Gathered in the table are 12 crystals of three elements, together with their effective electron mass, effective hole mass and minimum direct gap as calculated with Quantum ESPRESSO using PBE+D3(BJ). All crystals were first relaxed at the PBEsol level, and these structures were then used throughout. Mean atomic masses are included for reference and follow from the formulas rather than from any calculation.

| crystal | electron mass (mₑ) | mean atomic mass (u) | hole mass (mₑ) | minimum direct gap (eV) |
|---|---|---|---|---|
| Cd3Te2Se (Imm2) | 0.060 | 112 | 0.15 | 0.6 |
| B2PN (P-4m2) | 0.272 | 17 | 0.27 | 0.4 |
| Al2InP3 (P3m1) | 0.352 | 44 | 0.31 | 1.9 |
| SiPbS4 (I-4) | 0.600 | 61 | 0.64 | 1.0 |
| Al5GaN6 (P31m) | 0.292 | 24 | 0.64 | 3.8 |
| SiSnS4 (I-4) | 0.436 | 46 | 0.79 | 2.2 |
| CuAg3S2 (Ibam) | 0.240 | 75 | 1.04 | 1.4 |
| Si3GeO8 (C2/m) | 0.451 | 24 | 1.28 | 3.9 |
| Al3InO6 (R3) | 0.365 | 29 | 2.13 | 3.8 |
| Na6S5O (P31m) | 0.354 | 26 | 2.23 | 1.3 |
| BaSrO4 (Pmn2_1) | 1.100 | 48 | 2.27 | 2.9 |
| NaLi2F3 (Immm) | 0.724 | 16 | 2.32 | 7.7 |

Of the crystals in the table, BaSrO4 has the largest effective electron mass, at 1.100 mₑ, while Cd3Te2Se has the smallest, at 0.060 mₑ. In most of these crystals a larger effective electron mass is matched by a larger effective hole mass, although this holds as a tendency rather than a rule. One pair that goes against it is SiPbS4 and Na6S5O. Although SiPbS4 has the larger effective electron mass, 0.600 mₑ compared with 0.354 mₑ, its effective hole mass of 0.64 mₑ is smaller than the 2.23 mₑ of Na6S5O. Al2InP3 and Na6S5O have nearly the same effective electron mass, 0.352 mₑ and 0.354 mₑ, but clearly different effective hole masses, 0.31 mₑ and 2.23 mₑ.